Crystals of space group I4/mcm: computed minimum optical phonon frequency and mean nearest-neighbour distance

We calculate the minimum optical phonon frequency and mean nearest-neighbour distance of 14 crystals of space group I4/mcm with MACE-MPA-0, using MACE, and collect the results in the table below. We compute the mean atomic mass from the formula rather than from the simulations.

```
crystal    min. optical phonon at Γ (cm⁻¹)  mean nearest-neighbour distance (Å)  mean atomic mass (u)
SrPbO3                             -121.06                               2.2694                 68.56
KInS2                                64.40                               2.7407                 54.51
ScBiO3                             -200.49                               2.1603                 60.39
SrTiO3                             -125.79                               2.1163                 36.70
Na2Au                                54.56                               3.0074                 80.98
CaRuO3                             -152.48                               2.0744                 37.83
CaTiO3                             -115.90                               2.0609                 27.19
MgTiO3                             -265.64                               2.0002                 24.03
GaInTe2                             -32.16                               2.8743                109.94
Co2Cu                               -32.68                               2.2519                 60.47
ZrZnO3                             -283.40                               2.1349                 40.92
Zr2Cu                                66.45                               2.7616                 82.00
NaScTe2                              28.25                               2.9911                 80.79
SrCu2P2O6                          -635.97                               1.7428                 33.88
```

The table shows a tendency for the minimum optical phonon frequency to increase with the mean nearest-neighbour distance. ScBiO3 departs from this tendency. Its mean nearest-neighbour distance is larger than that of CaTiO3 (2.1603 Å against 2.0609 Å), but its minimum optical phonon frequency is lower (-200.49 cm⁻¹ against -115.90 cm⁻¹). Na2Au and Zr2Cu also depart from the tendency. Na2Au has the larger mean nearest-neighbour distance of the two, at 3.0074 Å against 2.7616 Å, yet its minimum optical phonon frequency of 54.56 cm⁻¹ is lower than the 66.45 cm⁻¹ of Zr2Cu.

A negative value in the frequency column marks an imaginary mode. Where such a mode appears, the structure does not remain stable in this form.